### Table of density, band gap and effective hole mass for crystals of four elements

The following table covers 11 crystals of four elements. The density, band gap and effective hole mass given there were calculated in VASP with PBEsol.

```
crystal       structure  density (g/cm³)  band gap (eV)  hole mass (mₑ)
BaZrAl2O6         I-42m             5.86            3.0            0.97
Be2Cd4Te5Se        Pmm2             5.68            0.9            0.22
Ba2SrSc2S6         I4mm             3.69            1.0            0.59
LaHfNO2      I2_12_12_1             8.88            2.4            1.11
Sc4ZnCdO8         F-43m             4.65            3.0            0.91
SrY2B2O7            R32             3.06            3.9            3.69
HfGeSn2O8          P2/m             7.39            1.5            1.60
AlGa4As2P3           Cm             4.31            1.3            0.20
Al2GaIn2N5           Cm             5.65            1.1            0.93
Al2Ga9InN12          Cm             5.80            2.0            0.45
Al3Ga3As5N         P31m             4.67            0.6            0.18
```

Crystals with a larger band gap tend, on the whole, to have a larger effective hole mass as well. An exception can be seen in Sc4ZnCdO8, whose band gap (3.0 eV) is larger than that of HfGeSn2O8 (1.5 eV), while its effective hole mass (0.91 mₑ) is smaller than that of HfGeSn2O8 (1.60 mₑ). Comparing Al2Ga9InN12 with Al2GaIn2N5 gives a further counterexample: the band gap is 2.0 eV for Al2Ga9InN12 and 1.1 eV for Al2GaIn2N5, whereas the effective hole mass is 0.45 mₑ for Al2Ga9InN12 and 0.93 mₑ for Al2GaIn2N5, so the effective hole mass of Al2Ga9InN12 is smaller despite its larger band gap.